Given: the mean nearest-neighbour distance, density and formation energy of 16 crystals that contain lithium, as calculated with SevenNet-0 in SevenNet.

| crystal | mean nearest-neighbour distance (Å) | density (g/cm³) | formation energy (eV/atom) |
|---|---|---|---|
| LiYO2 (P2_1/c) | 2.0124 | 4.0 | -2.944 |
| KLiF2 (P4/mmm) | 2.4743 | 2.3 | -2.555 |
| Li5Mg (P-62m) | 3.0322 | 0.8 | -0.017 |
| LiAuO2 (C2/c) | 2.0126 | 7.2 | -0.867 |
| Li2F (CdI2 type) | 2.0733 | 1.4 | -1.818 |
| LiAgO (R3m) | 2.1069 | 5.8 | -0.839 |
| LiAl (Fd-3m) | 2.7544 | 1.8 | -0.182 |
| LiAgO (P-42m) | 1.9460 | 4.7 | -0.865 |
| CaLiO2 (P4/mmm) | 2.0522 | 2.8 | -1.953 |
| Li2Mg3Au (P-3m1) | 2.8479 | 4.3 | -0.315 |
| Li2Zn2PN (R3m) | 2.2096 | 4.0 | -0.316 |
| Li2TaNbO6 (I4mm) | 1.9552 | 5.0 | -2.558 |
| Li3In2 (P-3m1) | 2.7538 | 4.2 | -0.202 |
| LiF (CsCl type) | 2.2137 | 2.6 | -2.652 |
| NaLiO (half-Heusler) | 2.2453 | 2.2 | -1.422 |
| LiCuAu (Imma) | 2.6753 | 8.9 | -0.263 |

Where the formation energy is higher, the mean nearest-neighbour distance tends to be larger as well. LiAgO (P-42m) and LiF go against it. Although the formation energy of LiAgO (P-42m) (-0.865 eV/atom) is higher than that of LiF (-2.652 eV/atom), its mean nearest-neighbour distance (1.9460 Å) is smaller than the 2.2137 Å of LiF. Of these, Li5Mg has the largest mean nearest-neighbour distance (3.0322 Å) and LiAgO (P-42m) the smallest mean nearest-neighbour distance (1.9460 Å).